Listed below are 18 films with (001) faces that contain oxygen together with their mean nearest-neighbour distance and surface energy, as calculated in SevenNet at the SevenNet-l3i5+D3(BJ) level.

```
crystal         crystal structure    film  mean nearest-neighbour distance (Å)  surface energy (J/m²)
Li2CO3(001)                  C2/c   8.7 Å                                1.493                  0.370
Ag2CO3(001)                P2_1/m   9.8 Å                                1.585                  0.532
BeO(001)                 P4_2/mnm   9.4 Å                                1.582                  2.116
NbInO4(001)                  P2/c  10.4 Å                                1.957                  1.386
ScTaO4(001)                  P2/c   7.7 Å                                1.931                  1.648
TiO2(001)                I4_1/amd  14.3 Å                                1.942                  1.332
SiO2(001)                  rutile  12.1 Å                                1.733                  2.956
BaLa2HfO6(001)             P2_1/c  17.4 Å                                2.191                  1.158
SiGeO4(001)                P2_1/c   4.7 Å                                1.656                  1.225
GeSnO4(001)                P2_1/c  10.3 Å                                1.884                  1.544
Al2O3(001)                   C2/m  21.7 Å                                1.781                  1.790
AgAsO2(001)                    C2  12.6 Å                                1.917                  0.504
ZrTiO4(001)                  C2/m  14.4 Å                                1.933                  1.341
ZnP2O6(001)                  C2/c   9.5 Å                                1.574                  1.145
Ba2HfO4(001)               I4/mmm   6.8 Å                                2.316                  0.722
Ba2PbO4(001)               I4/mmm   6.7 Å                                2.381                  0.699
MgO(001)                rock salt   4.2 Å                                2.103                  1.302
ZrO2(001)                  P2_1/c  10.4 Å                                2.038                  1.599
```

We find no clear pattern linking the surface energy to the mean nearest-neighbour distance in this set.